## Maximum zone-centre phonon frequency without LO shift, minimum optical phonon frequency and volume per atom for a set of crystals that contain tantalum

The maximum zone-centre phonon frequency without LO shift, minimum optical phonon frequency and volume per atom of 14 crystals that contain tantalum are given in the table below. None of these values is measured: each was calculated with PBE+D3(BJ) in the unnamed code.

\begin{tabular}{lrrr}
\hline
crystal & max. phonon at Γ, no LO shift (cm⁻¹) & min. optical phonon at Γ (cm⁻¹) & volume per atom (Å³) \\
\hline
HfTaSe4 (C2/m) & 244 & 71.7 & 22.417 \\
TaSnS4 (P2/m) & 343 & 34.8 & 21.366 \\
HfTaSe4 (P-6m2) & 250 & 27.2 & 22.151 \\
Ta2NiS5 (Cmcm) & 398 & 41.3 & 18.928 \\
TaSeS (P3m1) & 357 & 154.1 & 19.723 \\
TaSnSe4 (P2/m) & 219 & 29.1 & 24.205 \\
TaSn2SeS5 (Cm) & 356 & 50.9 & 22.910 \\
Ta2Mo2O11 (R-3m) & 1027 & 14.3 & 15.703 \\
TaWSe4 (P-6m2) & 294 & 24.5 & 20.463 \\
TaPBr8 (P2/m) & 257 & -85.3 & 28.890 \\
Ta3SeI7 (P6\_3mc) & 272 & 19.0 & 30.023 \\
TaSbC2 (R3m) & 719 & 70.5 & 18.110 \\
TaWAs2Cl2 (P-6m2) & 300 & 24.0 & 18.371 \\
TaMoTe2Se2 (P-6m2) & 328 & 28.1 & 22.393 \\
\hline
\end{tabular}

The volume per atom is largest for Ta3SeI7, at 30.023 Å³, and smallest for Ta2Mo2O11, at 15.703 Å³. Crystals whose maximum zone-centre phonon frequency without LO shift is higher mostly turn out to have a smaller volume per atom. One exception concerns TaSn2SeS5 and TaWSe4. The maximum zone-centre phonon frequency without LO shift is higher for TaSn2SeS5 (356 cm⁻¹) than for TaWSe4 (294 cm⁻¹), while the volume per atom of TaSn2SeS5, at 22.910 Å³, is larger than that of TaWSe4, at 20.463 Å³. Where the table gives a negative phonon frequency, this is to be understood as an imaginary one, and it implies that the crystal is not stable in the structure shown.